# Results for crystals that contain bismuth: shear modulus, elastic constant C12, elastic constant C11 and elastic constant C33

For this table we calculated the shear modulus, elastic constant C12, elastic constant C11 and elastic constant C33 of 15 crystals that contain bismuth, using PBEsol as implemented in GPAW 26.7.0.

| crystal | shear modulus (GPa) | C12 (GPa) | C11 (GPa) | C33 (GPa) |
|---|---|---|---|---|
| Ca4Bi2O (I4/mmm) | 31.5 | 25 | 100.24 | 86.4 |
| BaAgBi (P6_3/mmc) | 25.4 | 36 | 95.62 | 45.5 |
| PtBi (NiAs type) | 33.1 | 112 | 157.41 | 228.7 |
| Na6BiSb (P-6m2) | 12.1 | 15 | 41.12 | 46.1 |
| KMgBi (P4/nmm) | 13.6 | 7 | 50.97 | 33.5 |
| CsBiS2 (R-3m) | 22.7 | 20 | 71.32 | 75.3 |
| MgTiNi2Bi2 (R3m) | 53.4 | 64 | 169.13 | 165.4 |
| NaBeBi (P6_3/mmc) | 22.0 | 30 | 109.63 | 32.4 |
| InCdBiTe (R3m) | 15.1 | 29 | 62.37 | 67.3 |
| CuAgBi2O4 (P-6m2) | 18.1 | 67 | 128.16 | 199.6 |
| BiSb (R3m) | 21.9 | 28 | 89.28 | 47.8 |
| AlInBi2 (P-4m2) | 17.5 | 23 | 65.71 | 54.4 |
| Al3BiSbAs (P3m1) | 28.1 | 36 | 94.64 | 105.7 |
| RbBiTe2 (P6_3/mmc) | 14.7 | 19 | 44.70 | 45.6 |
| BaLiBi (P6_3/mmc) | 23.1 | 12 | 66.61 | 39.8 |

As a rule of thumb for this set, the higher the elastic constant C33, the higher the elastic constant C12, with some exceptions. The trend does not hold for CsBiS2 and BaAgBi. CsBiS2 has a higher elastic constant C33 than BaAgBi (75.3 GPa and 45.5 GPa). Its elastic constant C12 of 20 GPa is still lower than the 36 GPa of BaAgBi. If you sort by elastic constant C33, PtBi comes out on top with 228.7 GPa, while NaBeBi sits at the bottom with 32.4 GPa.